### Mean nearest-neighbour distance and formation energy of crystals that contain bismuth, calculated values

Calculated values of the mean nearest-neighbour distance and formation energy are reported here for 9 crystals that contain bismuth. All calculations used PBE+D3(BJ) as implemented in Quantum ESPRESSO 7.5.

| crystal | structure | mean nearest-neighbour distance (Å) | formation energy (eV/atom) |
|---|---|---|---|
| Bi2SCl2O | P-4m2 | 2.77 | -0.887 |
| LiBiBr4 | R-3m | 2.88 | -0.941 |
| BiBr3 | P-3 | 2.88 | -0.970 |
| Bi3Te2S | P-3m1 | 2.99 | -0.230 |
| BiSb | R3m | 3.01 | -0.006 |
| BiSbTe3 | P2/m | 3.05 | -0.173 |
| Bi2SbTe3 | P3m1 | 3.07 | -0.168 |
| Bi2Te | P-3m1 | 3.11 | -0.092 |
| BiSb | rock salt | 3.15 | 0.022 |

Among the crystals listed, BiSb (rock salt) has the highest formation energy (0.022 eV/atom) and BiBr3 the lowest (-0.970 eV/atom). In general, the formation energy is higher where the mean nearest-neighbour distance is larger, although the trend is not strict. The tendency does not hold for Bi2SbTe3 and BiSb (R3m). Although Bi2SbTe3 has a larger mean nearest-neighbour distance (3.07 Å, against 3.01 Å for BiSb (R3m)), its formation energy of -0.168 eV/atom is lower than the -0.006 eV/atom of BiSb (R3m). The 4 crystals that contain antimony have a mean formation energy of -0.081 eV/atom, compared with -0.624 eV/atom for the rest.